Below are the minimum direct gap, volume per atom and formation energy of 11 crystals that contain indium. None of these numbers are measured. They come from LDA calculations done in VASP 6.6.1. Unlike the other columns, the mean atomic mass does not depend on the calculations. It is given by the formula.

```
crystal      structure  minimum direct gap (eV)  volume per atom (Å³)  mean atomic mass (u)  formation energy (eV/atom)
GaIn2AsP2         Imm2                    0.537                23.814                 72.71                     -0.2595
GaIn2P3             Cm                    0.719                22.995                 65.38                     -0.2627
AlGa2InP4           Cm                    1.213                20.990                 50.64                     -0.3856
GaInSe2          P-3m1                    0.358                25.719                 85.62                     -0.4817
In2S3             Imm2                    0.695                24.420                 65.16                     -0.6057
ScGaInN3          C2/m                    1.842                10.910                 45.25                     -0.8289
Sc2Ga2InN5        R-3m                    1.326                10.479                 41.42                     -1.0513
InPb2PO6        P4/mmm                    0.855                12.059                 65.62                     -1.6143
Cs2In2Br3F3        R3m                    2.792                26.029                 79.22                     -2.0588
AlIn3O6            R-3                    1.857                11.410                 46.74                     -2.2562
In2Si2O7          C2/m                    3.034                11.762                 36.16                     -2.6271
```

The volume per atom is largest for Cs2In2Br3F3, with 26.029 Å³, and smallest for Sc2Ga2InN5, with 10.479 Å³. The mean atomic mass and the volume per atom broadly move together here. A higher mean atomic mass usually means a larger volume per atom, though not in every case. An example that does not fit is ScGaInN3 against In2Si2O7: 45.25 u against 36.16 u in mean atomic mass, but 10.910 Å³ against 11.762 Å³ in volume per atom, so the volume per atom of ScGaInN3 is smaller. Another exception shows up when InPb2PO6 is compared with In2S3. The mean atomic mass of InPb2PO6 is higher, 65.62 u against 65.16 u, yet its volume per atom is smaller: 12.059 Å³ for InPb2PO6 and 24.420 Å³ for In2S3. The mean volume per atom is 11.744 Å³ for the 3 crystals that contain oxygen and 20.669 Å³ for all the others.